## Crystals that contain phosphorus: calculated density, formation energy and volume per atom

For 9 crystals that contain phosphorus, the density, formation energy and volume per atom given below were computed with VASP 6.6.1 at the PBE+D3(BJ) level.

| crystal | structure | density (g/cm³) | formation energy (eV/atom) | volume per atom (Å³) |
|---|---|---|---|---|
| AgP2HO6 | R32 | 5.5 | -0.7849 | 8.035 |
| P2TeO8 | Pnnm | 3.9 | -1.5520 | 12.302 |
| ZrPtP2F2 | Pm | 6.0 | -1.5546 | 17.960 |
| Ta2PIN2 | Pc | 7.9 | -0.5631 | 19.305 |
| Ni3P3TeCl3 | R3 | 4.3 | -0.2206 | 19.632 |
| P4Te3 | R-3m | 5.6 | 0.1763 | 21.391 |
| ScAl2AsP2 | P-6m2 | 2.7 | -0.3265 | 24.219 |
| Bi2PSe3 | P3m1 | 7.4 | -0.1812 | 25.692 |
| SnPI | P3m1 | 5.5 | -0.1620 | 27.951 |

The density ranges from 2.7 g/cm³ for ScAl2AsP2 to 7.9 g/cm³ for Ta2PIN2. Within this table, no clear relation between the formation energy and the density is apparent. The comparison of P2TeO8 with ZrPtP2F2 is instructive: the formation energy is practically equal (-1.5520 eV/atom versus -1.5546 eV/atom), while the density differs clearly (3.9 g/cm³ versus 6.0 g/cm³).